Comparison of shear modulus, minimum optical phonon frequency, density and transverse speed of sound across crystals that contain oxygen

The table below lists the shear modulus, minimum optical phonon frequency, density and transverse speed of sound of 20 crystals that contain oxygen, as calculated with SevenNet-0+D3(BJ) in SevenNet.

| crystal | structure | shear modulus (GPa) | min. optical phonon at Γ (cm⁻¹) | density (g/cm³) | transverse speed of sound (km/s) |
|---|---|---|---|---|---|
| Ti2SiSnO8 | Cmm2 | 106 | 78.6 | 4.98 | 4.606 |
| Zr2SiSnO8 | Cmm2 | 94 | 86.2 | 5.49 | 4.135 |
| Zr2HfSiO8 | Immm | 82 | 64.6 | 6.16 | 3.646 |
| Zr2SiSnO8 | Imm2 | 81 | 81.1 | 5.47 | 3.841 |
| NaTaO2 | P6_3/mmc | 80 | 62.2 | 9.06 | 2.975 |
| YTaO4 | P2_1 | 76 | 97.3 | 7.70 | 3.141 |
| LuGa2InO6 | P-3m1 | 68 | 74.8 | 7.36 | 3.043 |
| NbAlPb2O6 | Pmm2 | 67 | 38.4 | 8.34 | 2.838 |
| LuScSi2O7 | C2 | 65 | 114.7 | 4.88 | 3.646 |
| MgSc4ZnO8 | F-43m | 62 | 116.0 | 3.93 | 3.961 |
| TaPbSbO6 | F-43m | 60 | -82.4 | 8.05 | 2.742 |
| AlGaCu2O4 | P-3m1 | 57 | 47.8 | 5.67 | 3.169 |
| ZrHfTiGeO8 | I-4 | 55 | 122.6 | 6.75 | 2.842 |
| Ge4SN4O | Cm | 47 | 96.2 | 4.53 | 3.205 |
| AlInCu2O4 | C2/m | 46 | 99.6 | 5.77 | 2.812 |
| Mg2CdSnO4 | Pm | 39 | 81.0 | 5.60 | 2.644 |
| TiSiO4 | R-3m | 28 | -180.6 | 1.89 | 3.873 |
| ZnCd2O3 | Imm2 | 22 | 62.0 | 6.23 | 1.871 |
| LiInO2 | P4_12_12 | 22 | 41.8 | 4.71 | 2.147 |
| Cs2CdS2O6 | R-3m | 8 | 66.7 | 4.69 | 1.324 |

Crystals with a higher transverse speed of sound are generally found to have a higher shear modulus as well, although the trend is not followed in every case. Exceptions do occur. For TiSiO4, a transverse speed of sound of 3.873 km/s is found together with a shear modulus of 28 GPa, and for NbAlPb2O6, a transverse speed of sound of 2.838 km/s together with a shear modulus of 67 GPa. Thus TiSiO4 has the higher transverse speed of sound, but its shear modulus is lower. The transverse speed of sound ranges from 1.324 km/s for Cs2CdS2O6 to 4.606 km/s for Ti2SiSnO8. Imaginary phonon frequencies are listed in the table as negative numbers. Where one appears, the structure cannot be regarded as stable in the form considered.